Table of volume per atom and band gap on the k-point mesh for crystals that contain chromium

This table gives the volume per atom and band gap on the k-point mesh for 7 crystals that contain chromium. The values come from calculations with PBE+U, done in VASP. Zero stands for any gap under 0.1 eV.

```
crystal              volume per atom (Å³)  gap on the k-point mesh (eV)
CsCrF4 (P-62m)                       18.4                           3.0
Ba2CrWO6 (I4/mmm)                    14.3                           1.1
Ba2V2CrO9 (P2_1)                     15.6                           1.0
MnCrSbO6 (P4_2nm)                    10.8                           0.7
Sr2VCrO5 (Ima2)                      14.2                           0.4
MnCrBiO6 (P4_2nm)                    11.5                           0.2
Mn2CrCu6F18 (P-3m1)                  12.6                           0.0
```

The volume per atom of CsCrF4 is 18.4 Å³, the largest in the table. The volume per atom of MnCrSbO6 is 10.8 Å³, the smallest. As a tendency, the volume per atom is larger in crystals whose band gap on the k-point mesh is larger. This does not hold for every pair. The tendency fails for MnCrSbO6 and Mn2CrCu6F18. Of the two, MnCrSbO6 has the larger band gap on the k-point mesh, with 0.7 eV against 0.0 eV. But the volume per atom of MnCrSbO6 is smaller: 10.8 Å³ against 12.6 Å³. Among the crystals, 3 contain manganese. Their mean volume per atom is 11.6 Å³, against 15.6 Å³ for the rest.